Computed minimum direct gap and formation energy for crystals of space group P4/mmm that contain chlorine

The minimum direct gap and formation energy given here for 6 crystals of space group P4/mmm that contain chlorine are results of PBE calculations run in VASP 6.6.1.

| crystal | minimum direct gap (eV) | formation energy (eV/atom) |
|---|---|---|
| Hf2SeSCl4 | 0.9 | −1.423 |
| Ca6BiPCl6 | 1.7 | −1.910 |
| Ca6SbPCl6 | 1.8 | −1.956 |
| Ca6AsPCl6 | 1.8 | −2.031 |
| Ag2BrCl | 2.7 | −0.247 |
| Cs3K2Cl5 | 4.9 | −1.916 |

In this set, the minimum direct gap does not follow the formation energy in any clear way. The values of minimum direct gap span from 4.9 eV for Cs3K2Cl5 down to 0.9 eV for Hf2SeSCl4.